# Calculated band gaps of crystals of space group Cm

What follows is a table of band gaps for 7 crystals of space group Cm, computed with GPAW at the LDA level. The calculations start from crystal structures that had previously been relaxed with r2SCAN+D3(BJ). The mean atomic mass in the table is not a result of the calculations but follows directly from the chemical formula.

| crystal | mean atomic mass (u) | band gap (eV) |
|---|---|---|
| Zr2TeSeS2 | 76 | 0.0 |
| V2W2Te3S5 | 84 | 0.0 |
| NbVWS8 | 53 | 0.0 |
| Bi2Sb4Te8Se | 134 | 0.2 |
| Ga3InTe2SeS | 86 | 0.3 |
| BiSbS3 | 85 | 0.7 |
| WMo3S8 | 61 | 0.8 |

With mean atomic masses of 86 u and 85 u, Ga3InTe2SeS and BiSbS3 are almost alike in this respect, yet their band gaps differ clearly, at 0.3 eV and 0.7 eV. In this table, the mean atomic mass and the band gap show no clear relation to each other. Splitting the table into the 4 crystals that contain tellurium and all others gives mean band gaps of 0.1 eV and 0.5 eV, respectively.

Calculations of this kind do not show whether all of these crystals can actually be made, and some of them exist only on paper.